Calculations with MACE-MPA-0 in MACE yield the Debye temperature and longitudinal speed of sound of the 15 crystals that contain tin in the table. No calculation is needed for the mean atomic mass, which follows from the formula.

\begin{tabular}{lrrrr}
\hline
crystal & structure & elastic Debye temperature (K) & mean atomic mass (u) & longitudinal speed of sound (km/s) \\
\hline
La8Sn5Pb & I-4 & 190 & 136.57 & 3.18 \\
Si3Sn2C5 & R3m & 484 & 38.17 & 6.12 \\
Ba4Sn5PbO15 & P4/mmm & 454 & 63.60 & 5.79 \\
SiSn3O8 & P2/m & 587 & 42.68 & 7.26 \\
Hf4Si2GeSnO16 & P-4m2 & 471 & 50.73 & 6.50 \\
In3Pd8Sn & P-6m2 & 198 & 109.54 & 3.80 \\
ZnCdSn2O6 & Cm & 408 & 51.12 & 5.24 \\
In3Cu4Sn & Pmm2 & 188 & 89.67 & 3.32 \\
CuAuSn2 & P-3m1 & 178 & 124.48 & 3.25 \\
HfCd2SnO6 & R3 & 330 & 61.80 & 4.97 \\
Ba3Hf2SnO9 & P-3m1 & 463 & 68.78 & 5.92 \\
Ba3Ru2SnO9 & P-3m1 & 420 & 58.46 & 5.66 \\
Zr10AlSnPb6 & P-31m & 298 & 127.84 & 4.51 \\
KScSn2O6 & Amm2 & 480 & 41.75 & 6.30 \\
MgCdSn2O4 & Pm & 221 & 54.77 & 3.55 \\
\hline
\end{tabular}

A higher Debye temperature mostly goes with a higher longitudinal speed of sound. The tendency does not hold for Si3Sn2C5 and Hf4Si2GeSnO16: the Debye temperature of Si3Sn2C5 is higher (484 K against 471 K), but its longitudinal speed of sound, 6.12 km/s, is lower than that of Hf4Si2GeSnO16, 6.50 km/s. At the extremes of Debye temperature stand SiSn3O8 with 587 K and CuAuSn2 with 178 K.